The table lists the mean nearest-neighbour distance, density of states near the Fermi level and density of 11 crystals that contain selenium, which we calculate with optB88-vdW in CP2K. The calculations do not produce the mean atomic mass, which follows from the chemical formula.

\begin{tabular}{lrrrr}
\hline
crystal & mean nearest-neighbour distance (Å) & DOS within 0.2 eV of the Fermi level (states/eV per atom) & mean atomic mass (u) & density (g/cm³) \\
\hline
SnTeSe (P3m1) & 2.9714 & 0.6 & 108.4 & 6.1 \\
PtPbTeSe (P4/mmm) & 2.9352 & 0.5 & 152.2 & 9.7 \\
TaWTe2Se2 (P-6m2) & 2.6962 & 0.5 & 129.7 & 8.6 \\
TaNbTe2Se2 (P3m1) & 2.6936 & 1.0 & 114.5 & 7.4 \\
HfMoTeSe3 (P3m1) & 2.6663 & 0.3 & 106.5 & 7.2 \\
TiWTe2Se2 (P3m1) & 2.6480 & 0.3 & 107.5 & 7.1 \\
ReWTe2Se2 (P3m1) & 2.6267 & 0.7 & 130.5 & 8.9 \\
TiSn2Se3S3 (Cm) & 2.5799 & 0.2 & 68.7 & 4.7 \\
TaReSe4 (P-6m2) & 2.5793 & 0.8 & 113.8 & 8.6 \\
OsSe2 (rutile) & 2.4792 & 0.4 & 116.1 & 9.1 \\
Cs2SeBrF6 (Fm-3m) & 2.3343 & 0.4 & 53.9 & 4.0 \\
\hline
\end{tabular}

In most cases, the crystal with the higher mean atomic mass also has the higher density. SnTeSe departs from this trend: its mean atomic mass is higher than that of HfMoTeSe3 (108.4 u against 106.5 u), yet its density is lower (6.1 g/cm³ against 7.2 g/cm³).

Density is the mean atomic mass over the volume per atom. For SnTeSe, the volume per atom of 29.5 Å³, against 24.6 Å³ for HfMoTeSe3, outweighs the heavier atoms, so SnTeSe is the less dense crystal. With 9.7 g/cm³, PtPbTeSe tops the table in density, and Cs2SeBrF6 comes last with 4.0 g/cm³.

These calculations do not establish that every crystal listed can be synthesised. Some are known only as theoretical structures.